### Crystals that contain silicon, calculated density of states near the Fermi level, density and mean nearest-neighbour distance

The following density of states near the Fermi level, density and mean nearest-neighbour distance values were obtained from SIESTA calculations with WC. The set comprised 9 crystals that contain silicon. The mean atomic mass listed was obtained from the formula of each crystal.

```
crystal	mean atomic mass (u)	DOS within 0.2 eV of the Fermi level (states/eV per atom)	density (g/cm³)	mean nearest-neighbour distance (Å)
Ti5NiSi2B (Amm2)	40.56	0.9	5.0	2.380
TaSi (rock salt)	104.52	0.6	10.4	2.556
PtSi (I-4m2)	111.58	0.5	11.9	2.479
ZrTaSi2 (P2_1/m)	82.09	0.5	8.4	2.544
PdSi2 (I4/mcm)	54.20	0.4	6.0	2.459
TiSi2 (Fddd)	34.68	0.4	4.1	2.532
Pt4Si3Ge (Pm)	117.15	0.2	12.6	2.447
Si4Pb (R3m)	63.91	0.1	4.5	2.417
Si4Ge2SnC3 (R3m)	41.23	0.1	4.4	2.038
```

The density ranged from 4.1 g/cm³ for TiSi2 to 12.6 g/cm³ for Pt4Si3Ge. A higher mean atomic mass mostly went together with a higher density. Against the tendency, Si4Pb shows a higher mean atomic mass than Ti5NiSi2B (63.91 u vs. 40.56 u), while its density is lower (4.5 g/cm³ vs. 5.0 g/cm³). Si4Pb was the less dense of the two even though its atoms were heavier. Each atom took up more room, 23.7 Å³ against 13.6 Å³ for Ti5NiSi2B, and since density is mean atomic mass over volume per atom, this accounted for the difference.